### Calculated formation energy and volume per atom for crystals that contain boron

For 18 crystals that contain boron, the table gives the formation energy and volume per atom as calculated with MACE-MPA-0+D3(BJ) using MACE. The mean atomic mass is not a calculated result but follows from the formula.

```
crystal              mean atomic mass (u)  formation energy (eV/atom)  volume per atom (Å³)
B2PN (P-6m2)                        16.65                        0.06                 11.56
B6As5N (P31m)                       37.79                       -0.01                 12.48
Al2BSbAs2 (Cm)                      56.06                       -0.01                 20.90
AlInBAs2P (C222_1)                  55.57                       -0.03                 20.57
B3SbP2 (Cc)                         36.02                       -0.05                 13.43
Al2BSbAs2 (Imm2)                    56.06                       -0.08                 21.01
Al3InB2As4P2 (C2)                   48.25                       -0.09                 19.70
Al2GaBAs4 (Pm)                      54.27                       -0.15                 20.55
GaB3AsN3 (Pmm2)                     27.39                       -0.27                 12.30
Al2BP3 (Imm2)                       26.28                       -0.35                 17.01
Al2GaBN4 (Pm)                       23.82                       -1.05                  9.46
AlBN2 (P-4m2)                       16.45                       -1.12                  7.97
AlB2N3 (Cmc2_1)                     15.10                       -1.23                  7.05
RbBH8O7 (P-1)                       12.73                       -1.43                 10.24
KBH8O7 (P-1)                        10.00                       -1.43                  9.69
NaBH8O7 (P-1)                        9.05                       -1.43                  8.65
SrCaLi8B4O12 (P2/m)                 16.09                       -2.64                 10.32
NbBO4 (I4_1/amd)                    27.95                       -2.69                  9.03
```

- Crystals with a larger volume per atom tend to have a higher formation energy, though not in every case.
- Al2GaBAs4 has a larger volume per atom than B2PN (20.55 Å³ against 11.56 Å³). Its formation energy, at -0.15 eV/atom, is nevertheless lower than the 0.06 eV/atom of B2PN.
- The tendency also fails for SrCaLi8B4O12 compared with AlBN2. Although SrCaLi8B4O12 has a larger volume per atom, 10.32 Å³ against 7.97 Å³, its formation energy is lower: -2.64 eV/atom against -1.12 eV/atom.